Listed here are 8 manganese vacancies in crystals that contain oxygen together with their maximum gap near the Fermi level and maximum atomic spin moment, which were obtained from r2SCAN calculations in VASP.

```json
[
  {"crystal": "MnAl2O4", "crystal structure": "spinel", "defect": "Mn vacancy, cell of 27 atoms", "max. gap near the Fermi level (eV)": 2.28, "max. spin moment of an atom (μB)": 4.17},
  {"crystal": "MnNiHO3", "crystal structure": "Cmc2_1", "defect": "Mn vacancy, cell of 23 atoms", "max. gap near the Fermi level (eV)": 0.57, "max. spin moment of an atom (μB)": 2.78},
  {"crystal": "MgMnO2", "crystal structure": "C2/m", "defect": "Mn vacancy, cell of 31 atoms", "max. gap near the Fermi level (eV)": 1.26, "max. spin moment of an atom (μB)": 4.49},
  {"crystal": "MnCO3", "crystal structure": "R-3c", "defect": "Mn vacancy, cell of 39 atoms", "max. gap near the Fermi level (eV)": 2.09, "max. spin moment of an atom (μB)": 4.57},
  {"crystal": "MnO2", "crystal structure": "P4_2nm", "defect": "Mn vacancy, cell of 35 atoms", "max. gap near the Fermi level (eV)": 0.56, "max. spin moment of an atom (μB)": 2.69},
  {"crystal": "MnNiO3", "crystal structure": "R-3", "defect": "Mn vacancy, cell of 39 atoms", "max. gap near the Fermi level (eV)": 0.26, "max. spin moment of an atom (μB)": 2.75},
  {"crystal": "Mn2O3", "crystal structure": "Ia-3", "defect": "Mn vacancy (site 1 of 2), cell of 39 atoms", "max. gap near the Fermi level (eV)": 0.48, "max. spin moment of an atom (μB)": 3.78},
  {"crystal": "ZrMnO3", "crystal structure": "R3c", "defect": "Mn vacancy, cell of 39 atoms", "max. gap near the Fermi level (eV)": 1.17, "max. spin moment of an atom (μB)": 4.47}
]
```

With 2.28 eV, the Mn vacancy in MnAl2O4 shows the largest maximum gap near the Fermi level in the table, while the smallest maximum gap near the Fermi level, 0.26 eV, belongs to the Mn vacancy in MnNiO3. In most cases, a larger maximum atomic spin moment goes together with a larger maximum gap near the Fermi level. An exception is the Mn vacancy in MgMnO2: its maximum atomic spin moment (4.49 μB) is larger than that of the Mn vacancy in MnAl2O4 (4.17 μB), yet its maximum gap near the Fermi level, 1.26 eV, is smaller than that of the Mn vacancy in MnAl2O4 (2.28 eV).